Table of band gap, bulk modulus and density for crystals that contain germanium

The following table gives calculated values of band gap, bulk modulus and density for 9 crystals that contain germanium. All calculations used PBE and were run in VASP 6.6.1.

```json
[
  {"crystal": "RuGe (CsCl type)", "band gap (eV)": 0.00, "bulk modulus (GPa)": 212.16, "density (g/cm³)": 10.3},
  {"crystal": "Zr3GeO8 (C2/m)", "band gap (eV)": 2.15, "bulk modulus (GPa)": 193.18, "density (g/cm³)": 5.4},
  {"crystal": "CoGe (CsCl type)", "band gap (eV)": 0.00, "bulk modulus (GPa)": 154.45, "density (g/cm³)": 8.7},
  {"crystal": "NiGe (NiAs type)", "band gap (eV)": 0.00, "bulk modulus (GPa)": 136.85, "density (g/cm³)": 7.7},
  {"crystal": "Si4Ge3C (P-43m)", "band gap (eV)": 0.00, "bulk modulus (GPa)": 91.72, "density (g/cm³)": 3.9},
  {"crystal": "GeAs (P4/mmm)", "band gap (eV)": 0.00, "bulk modulus (GPa)": 73.11, "density (g/cm³)": 6.1},
  {"crystal": "Si2GeSn (P4/mmm)", "band gap (eV)": 0.00, "bulk modulus (GPa)": 72.03, "density (g/cm³)": 5.0},
  {"crystal": "SiGeSn2 (R3m)", "band gap (eV)": 0.00, "bulk modulus (GPa)": 50.23, "density (g/cm³)": 4.9},
  {"crystal": "Ge3Sn5 (P-43m)", "band gap (eV)": 0.00, "bulk modulus (GPa)": 42.77, "density (g/cm³)": 5.3}
]
```

Reading down the bulk modulus column, the highest value is that of RuGe, 212.16 GPa, and the lowest value is that of Ge3Sn5, 42.77 GPa. A higher bulk modulus mostly goes with a higher density in this table. The trend does not hold for every pair. Si4Ge3C has the higher bulk modulus (91.72 GPa against 42.77 GPa), yet its density is lower than that of Ge3Sn5 (3.9 g/cm³ against 5.3 g/cm³).